Calculated mean nearest-neighbour distance, minimum optical phonon frequency and maximum zone-centre phonon frequency without LO shift for crystals of four elements

The table below gives the mean nearest-neighbour distance, minimum optical phonon frequency and maximum zone-centre phonon frequency without LO shift of 11 crystals of four elements, as calculated with SevenNet-0 in SevenNet. Unlike the other columns, the mean atomic mass follows from the formula and not from the calculations.

```
crystal             mean nearest-neighbour distance (Å)  min. optical phonon at Γ (cm⁻¹)  max. phonon at Γ, no LO shift (cm⁻¹)  mean atomic mass (u)
Sr3Hf2TiO9 (P-3m1)                                 2.18                              −96                                 827.0                 54.11
TiSnPb2O6 (I4mm)                                   2.10                              −70                                 746.9                 67.70
La2ScFeO6 (P-6m2)                                  2.10                               65                                 674.9                 47.46
Zr2HfNbO8 (C222)                                   2.07                               56                                 642.6                 48.49
La2YScO6 (P-3m1)                                   2.30                             −172                                 555.0                 50.77
KYCuO3 (Imm2)                                      2.09                             −171                                 550.0                 39.92
MgZn2CdO4 (Cm)                                     2.02                               74                                 523.6                 41.43
CoNiSiGe (P4mm)                                    2.36                              133                                 390.0                 54.59
NiPdSiGe (P4mm)                                    2.49                               59                                 277.7                 66.46
MgZn5Cd2Te8 (P3m1)                                 2.72                               14                                 261.5                 99.80
ZnCdTeSe (P3m1)                                    2.59                               40                                 178.3                 96.09
```

The mean nearest-neighbour distance ranges from 2.02 Å for MgZn2CdO4 to 2.72 Å for MgZn5Cd2Te8. A tendency can be seen for the mean atomic mass to be higher where the mean nearest-neighbour distance is larger. Against this tendency, La2YScO6 has a larger mean nearest-neighbour distance than TiSnPb2O6 (2.30 Å against 2.10 Å) and still a lower mean atomic mass (50.77 u against 67.70 u). TiSnPb2O6 and KYCuO3 have nearly the same mean nearest-neighbour distance (2.10 Å and 2.09 Å), but clearly different mean atomic masses: 67.70 u and 39.92 u. In the phonon table, imaginary frequencies have been written as negative values. When one of these is found, the structure cannot be regarded as stable in its present form.